# Table of density, band gap and volume per atom for crystals of space group R3

The table below lists the density, band gap and volume per atom of 7 crystals of space group R3, calculated with PBEsol in GPAW 26.7.0.

| crystal | density (g/cm³) | band gap (eV) | volume per atom (Å³) |
|---|---|---|---|
| Cd6TeSeS4 | 5.26 | 0.69 | 26.543 |
| Li2WGeTe6 | 6.70 | 0.00 | 25.686 |
| Li2WGeSe6 | 5.66 | 0.00 | 21.845 |
| Li2WGeS6 | 4.06 | 0.00 | 18.909 |
| AlIn3O6 | 6.72 | 1.73 | 11.552 |
| YAl2InO6 | 5.38 | 3.40 | 10.922 |
| MgCdGe2O6 | 5.94 | 2.46 | 10.564 |

As a rule, though with some exceptions, the crystals with the larger band gaps have the smaller volumes per atom. Not every pair follows the pattern. For Cd6TeSeS4 and Li2WGeSe6, the band gaps are 0.69 eV and 0.00 eV, so Cd6TeSeS4 has the larger band gap, yet the volumes per atom are 26.543 Å³ and 21.845 Å³, and the volume per atom of Cd6TeSeS4 is the larger one. For the 3 crystals in the table that contain oxygen, the mean volume per atom comes to 11.013 Å³. The remaining crystals have a mean of 23.246 Å³. For Li2WGeS6 18.909 Å³, Li2WGeSe6 21.845 Å³, Li2WGeTe6 25.686 Å³, where a single element moves down its group, the volume per atom rises from each crystal to the next. Among these crystals, Cd6TeSeS4 has the largest volume per atom, at 26.543 Å³, and MgCdGe2O6 the smallest, at 10.564 Å³.